# Results: distance to the site's neighbours and change in volume per atom for point defects in crystals that contain tellurium

I used the unnamed code with rVV10 to calculate the distance to the site's neighbours and change in volume per atom of the 6 point defects in crystals that contain tellurium in this table.

\begin{tabular}{lrrrr}
\hline
crystal & crystal structure & defect & mean distance to neighbours (Å) & change in volume (\%) \\
\hline
ZrTiTe4 & P2/m & Bi-doped, cell of 24 atoms & 3.0202 & -0.256 \\
Bi2Te2S & R-3m & Se-doped, cell of 35 atoms & 2.9146 & -0.962 \\
GaTe & P6\_3/mmc & C-doped, cell of 32 atoms & 2.3020 & -2.429 \\
Sb2Te3 & R-3m & Be-doped, cell of 35 atoms & 3.2217 & -0.914 \\
MoTe2 & P6\_3/mmc & Li-doped, cell of 24 atoms & 2.8618 & 1.541 \\
Ga3InTeSe3 & P3m1 & Bi-doped, cell of 32 atoms & 2.7909 & 0.004 \\
\hline
\end{tabular}

I get the largest change in volume per atom for Li-doped MoTe2, at 1.541 %, and the smallest change in volume per atom for C-doped GaTe, at -2.429 %. The change in volume per atom and the distance to the site's neighbours do not appear to be related in any clear way here.